Lattice parameter a, formation energy and density of crystals of space group I-42d that contain arsenic

For 8 crystals of space group I-42d that contain arsenic, the lattice parameter a, formation energy and density were calculated with r2SCAN, using GPAW 26.7.0. The results are given in the following table. The column for the mean atomic mass was determined by the formula of each compound, not by the calculations.

```
crystal  mean atomic mass (u)  a (Å)  formation energy (eV/atom)  density (g/cm³)
SiPbAs2                    96  6.923                       -0.02             6.34
CdSnAs2                    95  6.137                       -0.21             5.59
CdGeAs2                    84  5.974                       -0.16             5.52
ZnSnAs2                    83  5.855                       -0.27             5.51
CdSiAs2                    73  5.914                       -0.21             5.03
MgSnAs2                    73  6.090                       -0.42             4.40
BeSiAs2                    47  5.343                       -0.30             4.08
BSi2As                     35  5.089                       -0.09             3.62
```

In most cases, a higher mean atomic mass was accompanied by a larger lattice parameter a. An exception to this tendency was ZnSnAs2: its mean atomic mass was higher than that of MgSnAs2 (83 u against 73 u), yet its lattice parameter a was smaller (5.855 Å against 6.090 Å).